Computed minimum direct gap, mean nearest-neighbour distance and formation energy for a set of crystals that contain mercury

This table gathers calculated values of the minimum direct gap, mean nearest-neighbour distance and formation energy for 9 crystals that contain mercury. All of them come from PBE+D3(BJ) calculations run in GPAW 26.7.0.

\begin{tabular}{lrrr}
\hline
crystal & minimum direct gap (eV) & mean nearest-neighbour distance (Å) & formation energy (eV/atom) \\
\hline
MgHgBr4 (P-4m2) & 2.1 & 2.59 & -1.147 \\
MgHgI4 (P2\_1/m) & 1.7 & 2.77 & -0.947 \\
CdHgBr2Cl2 (P2\_1/m) & 2.2 & 2.72 & -0.922 \\
CdHgCl4 (P-4m2) & 2.0 & 2.54 & -0.920 \\
Hg3Bi2S2Cl8 (C2/m) & 3.0 & 2.60 & -0.862 \\
CdHgBr4 (P-4m2) & 1.8 & 2.65 & -0.842 \\
MgHgSe2 (P6\_3mc) & 0.4 & 2.60 & -0.694 \\
MgHg3S4 (Amm2) & 0.3 & 2.50 & -0.558 \\
BeHg2SeS2 (I-4m2) & 0.2 & 2.38 & -0.419 \\
\hline
\end{tabular}

Looking at the minimum direct gap column, Hg3Bi2S2Cl8 stands at the top with 3.0 eV, whereas BeHg2SeS2, at 0.2 eV, has the smallest minimum direct gap of the table. Comparing the columns shows that a lower formation energy mostly accompanies a larger minimum direct gap, even if the pattern has exceptions.

A counterexample appears with Hg3Bi2S2Cl8 and MgHgI4: with 3.0 eV against 1.7 eV, Hg3Bi2S2Cl8 has the larger minimum direct gap, and still its formation energy is higher, at -0.862 eV/atom compared with -0.947 eV/atom. The 3 crystals that contain chlorine have a mean minimum direct gap of 2.4 eV, while the remaining crystals average 1.1 eV.